## Calculated values of lattice parameter a and band gap across crystals of space group P6_3/mmc that contain oxygen

For 8 crystals of space group P6_3/mmc that contain oxygen, we report the lattice parameter a and band gap as obtained from calculations with HSE06, run in the unnamed code. The mean atomic mass listed here follows from the formula and is therefore independent of the calculations.

| crystal | a (Å) | mean atomic mass (u) | band gap (eV) |
|---|---|---|---|
| AlAgO2 | 2.8879 | 41.7 | 2.88 |
| YCuO2 | 3.5266 | 46.1 | 3.96 |
| ScAuO2 | 3.2480 | 68.5 | 3.01 |
| AlCuO2 | 2.8548 | 30.6 | 3.48 |
| BaO | 4.5220 | 76.7 | 3.48 |
| LuAuO2 | 3.4727 | 101.0 | 3.58 |
| InAuO2 | 3.3267 | 85.9 | 1.09 |
| LiNbO2 | 2.8908 | 33.0 | 2.45 |

A larger lattice parameter a mostly goes together with a higher mean atomic mass in this set, with some exceptions. Set against InAuO2, YCuO2 breaks the pattern: with 3.5266 Å its lattice parameter a is larger than the 3.3267 Å of InAuO2, but with 46.1 u its mean atomic mass is lower than the 85.9 u of InAuO2.